The following table contains the lattice parameter a and formation energy of 11 crystals of space group I-4m2 that contain tellurium. These values were obtained by calculation with PBE, run in GPAW 26.7.0. No calculation was needed for the mean atomic mass, which was derived from the formula of each crystal.

```
crystal,mean atomic mass (u),a (Å),formation energy (eV/atom)
ZnCd2Te2Se,104.06,4.46,-0.51
ZnCd2Te3,112.17,4.56,-0.45
BeCd2Te2Se,94.67,4.30,-0.44
RbCd2AsTe,102.56,4.91,-0.35
PbBi2Te4,162.22,6.37,-0.16
PbBi2Te2S2,134.93,6.19,-0.14
SnBi2Te4,149.58,6.32,-0.14
GeBi2Te2Se2,129.10,6.08,-0.12
GeSb2Te2Se2,104.18,5.96,-0.06
GeBiSbTe4,130.54,6.17,-0.03
W4BTe,145.63,5.20,1.21
```

The table showed a tendency for the mean atomic mass to be higher in crystals where the lattice parameter a was larger. Compared with W4BTe, GeBi2Te2Se2 had a larger lattice parameter a, 6.08 Å against 5.20 Å, and yet a lower mean atomic mass, 129.10 u against 145.63 u, contrary to the tendency. Averaged over the 4 crystals that contain cadmium, the lattice parameter a was 4.56 Å, and over the remaining ones 6.04 Å.